Summary of lattice parameter b and mean nearest-neighbour distance in crystals of space group Pmmn that contain carbon

Using UPET with PET-OMAD-S, we computed the lattice parameter b and mean nearest-neighbour distance of 11 crystals of space group Pmmn that contain carbon. The table summarizes the results.

| crystal | b (Å) | mean nearest-neighbour distance (Å) |
|---|---|---|
| HfTiC2 | 4.4798 | 2.19 |
| Ti2CN | 4.2367 | 2.11 |
| Nb2CN | 4.4099 | 2.17 |
| Ti2SiC | 4.7531 | 2.17 |
| OsC2 | 4.1394 | 1.62 |
| RuC2 | 4.2457 | 1.68 |
| Nb3CN2 | 4.3823 | 2.17 |
| ZrTiC2 | 4.5144 | 2.20 |
| Hf2SiC | 5.0545 | 2.33 |
| Nb2SiC | 4.7165 | 2.24 |
| Hf2CN | 4.5431 | 2.26 |

In this set, the mean nearest-neighbour distance is largest for Hf2SiC (2.33 Å) and smallest for OsC2 (1.62 Å). Looking across the table, mean nearest-neighbour distance and lattice parameter b mostly move together, a larger mean nearest-neighbour distance usually meaning a larger lattice parameter b. Compare ZrTiC2 and Ti2SiC: ZrTiC2 has the larger mean nearest-neighbour distance, 2.20 Å against 2.17 Å, yet its lattice parameter b of 4.5144 Å is smaller than the 4.7531 Å found for Ti2SiC.